## Values of mean nearest-neighbour distance and density calculated for crystals of space group Ia-3

For 9 crystals of space group Ia-3, the mean nearest-neighbour distance and density given below were calculated with PET-MAD-S 1.6 in UPET 0.3.1.

```
crystal,mean nearest-neighbour distance (Å),density (g/cm³)
C,1.45,3.6
Al2O3,1.86,3.9
Ga2O3,1.94,6.3
In2O3,2.14,7.0
Y2O3,2.25,5.0
Si,2.32,2.5
Ge,2.43,5.7
Al,2.54,1.9
Sn,2.83,6.1
```

No crystal in the table exceeds In2O3 in density, at 7.0 g/cm³, and none falls below Al, at 1.9 g/cm³. Knowing the density of a crystal in this set says little about its mean nearest-neighbour distance. Of the crystals listed, 4 contain oxygen. Their density averages 5.5 g/cm³, that of the others 4.0 g/cm³.